### Calculated band gaps of crystals that contain oxygen

Band gaps, calculated with rev-vdW-DF2 in Quantum ESPRESSO, for 9 crystals that contain oxygen. Values are below. Structures were relaxed beforehand with a different method, PBE. Mean atomic mass here is a formula value, not an output of the runs.

```
crystal,structure,mean atomic mass (u),band gap (eV)
LiSbO3,R-3,35.34,2.8
Zn5CdO6,P3m1,44.61,0.2
ScTa2GaO8,Imm2,50.38,2.4
Sr2AlBiO6,Fm-3m,50.72,0.0
ZrHfO4,P-4m2,55.62,4.3
LuYO3,P3m1,62.37,4.3
La2LuYO6,Pm,63.77,4.0
BaSrHf2O6,Fm-3m,67.79,3.7
HfO2,P4_2/nmc,70.16,4.7
```

The band gap of HfO2 is the largest here, 4.7 eV. That of Sr2AlBiO6 is the smallest, 0.0 eV. Crystals with a higher mean atomic mass mostly have a larger band gap too. Not without exceptions. Compare Sr2AlBiO6 and LiSbO3. Sr2AlBiO6 has the higher mean atomic mass, 50.72 u against 35.34 u. But its band gap is smaller, 0.0 eV against 2.8 eV. Similar mean atomic mass, different band gap: ScTa2GaO8 (50.38 u, 2.4 eV) and Sr2AlBiO6 (50.72 u, 0.0 eV).